### Crystals of space group P4/mmm that contain oxygen: minimum direct gaps

Here we list 8 crystals of space group P4/mmm that contain oxygen together with their minimum direct gaps. The values are results of PBE+U calculations that we run in SIESTA. We relax the crystal structures with PBEsol before these calculations. The column for mean atomic mass comes from the formula alone.

| crystal | minimum direct gap (eV) | mean atomic mass (u) |
|---|---|---|
| Sr2ZrTiO6 | 2.485 | 41 |
| Sr2TiSnO6 | 2.757 | 44 |
| Sr2HfTiO6 | 2.824 | 50 |
| KLaSn2O6 | 1.865 | 51 |
| BaTi2PbO6 | 2.356 | 54 |
| BaZr2PbO6 | 3.492 | 62 |
| HfTiPb2O6 | 2.017 | 74 |
| BaHf2PbO6 | 3.541 | 80 |

Sorting by minimum direct gap does not bring the mean atomic mass values into any clear order. Compare BaZr2PbO6 and BaHf2PbO6: almost equal in minimum direct gap (3.492 eV, 3.541 eV), they part clearly in mean atomic mass (62 u, 80 u). The series BaTi2PbO6 2.356 eV, BaZr2PbO6 3.492 eV, BaHf2PbO6 3.541 eV replaces one element by the next one down its group, and the minimum direct gap grows each time. Of all crystals in the table, BaHf2PbO6 has the largest minimum direct gap (3.541 eV) and KLaSn2O6 the smallest (1.865 eV).